### Table of mean nearest-neighbour distance and band gap for films that contain mercury

This update covers 10 films that contain mercury, with the mean nearest-neighbour distance and band gap of each calculated with PBE in GPAW 26.7.0.

| crystal | crystal structure | film | mean nearest-neighbour distance (Å) | band gap (eV) |
|---|---|---|---|---|
| InHg(11-20) | R-3m | 7.4 Å | 3.0833 | 0.00 |
| In2TlHg(11-20) | – | 7 Å, Tl at the surface | 3.0613 | 0.00 |
| In2HgPb(11-20) | – | 7 Å, Pb at the surface | 3.0519 | 0.00 |
| HgSbTe2(11-20) | P-6m2 | 10.3 Å | 2.8841 | 0.00 |
| HgCdTe2(11-20) | P3m1 | 7.0 Å | 2.8070 | 1.38 |
| Ga2Hg(010) | – | 12 Å, Hg at the surface | 2.7940 | 0.00 |
| Hg3TeS2(110) | – | 7 Å, S at the surface | 2.6564 | 0.38 |
| CdHgS2(11-20) | R3m | 8.4 Å | 2.5079 | 1.15 |
| Zn3CdHg2Se6(010) | Cm | 6.3 Å | 2.4847 | 1.29 |
| HgAs2O6(11-20) | P-31m | 9.9 Å | 1.8626 | 1.77 |

None of the other crystals reaches the mean nearest-neighbour distance of InHg(11-20), which is 3.0833 Å, and none goes below that of HgAs2O6(11-20), which is 1.8626 Å. As a rough rule here, the larger the band gap, the smaller the mean nearest-neighbour distance. The trend does not hold for HgCdTe2(11-20) compared with Hg3TeS2(110). With 1.38 eV against 0.38 eV, HgCdTe2(11-20) has the larger band gap, but its mean nearest-neighbour distance of 2.8070 Å is larger than that of Hg3TeS2(110), which is 2.6564 Å.